All values in the table are calculated. They cover the maximum atomic spin moment and energy above the bulk of 9 sheets that contain vanadium and come from PBE+D3(BJ) runs in VASP.

| crystal | form | max. spin moment of an atom (μB) | energy above the bulk (J/m²) |
|---|---|---|---|
| VBiP2Br2 | 2 layers | 0.47 | 0.422 |
| VAlSe2S2 | single layer | 0.46 | 0.454 |
| Hf2VS6 | 2 layers | 1.01 | 0.459 |
| VSnSe3S | 2 layers | 0.94 | 0.470 |
| ZrVSe2S2 | single layer | 1.13 | 0.522 |
| VCrS4 | 2 layers | 1.93 | 0.573 |
| VTeSe | 4 layers | 0.86 | 0.595 |
| TaVTe4 | 2 layers | 1.33 | 0.621 |
| VFeTe2S2 | 2 layers | 1.86 | 0.713 |

In most cases a crystal with a larger maximum atomic spin moment also has a higher energy above the bulk. One exception is Hf2VS6, whose maximum atomic spin moment of 1.01 μB is larger than the 0.86 μB of VTeSe, whilst its energy above the bulk, 0.459 J/m², is lower than 0.595 J/m².